Elastic constant C33, electron–phonon coupling constant, shear modulus and elastic constant C44 of crystals that contain tantalum

The elastic constant C33, electron–phonon coupling constant, shear modulus and elastic constant C44 shown below were not measured but calculated, with r2SCAN in the unnamed code, for 7 crystals that contain tantalum.

```
crystal           C33 (GPa)  electron–phonon coupling λ  shear modulus (GPa)  C44 (GPa)
TaAs2 (I4/mmm)          260                         1.0                86.74       70.4
TaNbN (P4/nmm)          401                         0.6               114.40       90.9
Ta2Ni (I4/mcm)          409                         0.6                98.97      103.8
TaSi2 (P6_422)          494                         0.4               156.98      149.5
TaNbN2 (P-3m1)          682                         0.4               224.37      220.1
TaN (P-62m)             697                         0.1               198.01      202.6
TaNb2CN2 (P-6m2)        813                         0.3               201.75      169.1
```

As a rule of thumb for this table, a higher elastic constant C33 mostly comes with a smaller electron–phonon coupling constant, even if not every pair of crystals follows it. We should not expect the rule to hold for every pair. For TaNb2CN2 and TaN, the elastic constant C33 values are 813 GPa and 697 GPa, so TaNb2CN2 has the higher one, but the electron–phonon coupling constant values are 0.3 and 0.1, and the electron–phonon coupling constant of TaNb2CN2 is larger. The mean electron–phonon coupling constant is 0.3 for the 4 crystals that contain nitrogen and 0.7 for the crystals that remain.